# Work function and surface energy in films with (100) faces

The work function and surface energy of 16 films with (100) faces were calculated with PBEsol, using Quantum ESPRESSO, and are collected in the table.

| crystal | crystal structure | film | work function (eV) | surface energy (J/m²) |
|---|---|---|---|---|
| WO2(100) | rutile | 12.4 Å | 5.9 | 1.817 |
| Co2NiPt3(100) | C2/m | 13.1 Å | 5.5 | 2.095 |
| RhRu5(100) | C2/m | 13.1 Å | 5.3 | 2.996 |
| CoPtSiGe(100) | P2_1 | 8.9 Å | 4.7 | 0.771 |
| MgAlB4(100) | Immm | 9.1 Å | 4.7 | 2.740 |
| InPt2As(100) | Pmn2_1 | 7.4 Å | 4.6 | 1.184 |
| CoNi2Si6(100) | Immm | 3.8 Å | 4.6 | 1.663 |
| Al5Cu(100) | Cmmm | 3.9 Å | 4.4 | 1.193 |
| PtBi2(100) | I4/mmm | 6.8 Å | 4.4 | 0.714 |
| Ti3Nb(100) | I4/mmm | 7.8 Å | 4.2 | 1.906 |
| CuW(100) | P4/nmm | 7.9 Å | 4.1 | 2.884 |
| Sc3Ga2N5(100) | C2/m | 4.5 Å | 3.7 | 2.990 |
| Hf5TiC6(100) | C2/m | 14.5 Å | 3.6 | 3.843 |
| Sc2AlN3(100) | C2/m | 4.6 Å | 3.3 | 3.292 |
| LaScGe(100) | I4/mmm | 4.3 Å | 2.9 | 1.108 |
| CsLaCdN2(100) | Cmc2_1 | 5.6 Å | 2.2 | 0.782 |

No clear relation between work function and surface energy is apparent in this table. Averaged over the 4 crystals that contain platinum, the surface energy is 1.191 J/m². For the remaining crystals, the mean is 2.268 J/m². The surface energy ranges from 0.714 J/m² for PtBi2(100) to 3.843 J/m² for Hf5TiC6(100).